Calculations with r2SCAN, carried out in VASP, provided the band gap and shear modulus of the 8 crystals that contain sulfur given in the table.

```
crystal,structure,band gap (eV),shear modulus (GPa)
ThS,rock salt,0.00,40
SnS2,I-42d,2.36,8
TlAgS,Pnma,0.63,11
Sn3PbS4,Pm-3m,0.00,32
WS2,Fd-3m,0.00,55
Al2GaAg3S6,P31m,1.88,31
InS,Pnnm,1.83,20
Cd3SeS2,P-3m1,0.27,37
```

The shear moduli and band gaps in the table are broadly anticorrelated: crystals with a higher shear modulus mostly show a smaller band gap. This trend is not followed by Al2GaAg3S6 and TlAgS. For Al2GaAg3S6, the shear modulus is 31 GPa and the band gap is 1.88 eV, while for TlAgS they are 11 GPa and 0.63 eV. Thus the shear modulus of Al2GaAg3S6 is higher, but its band gap is larger.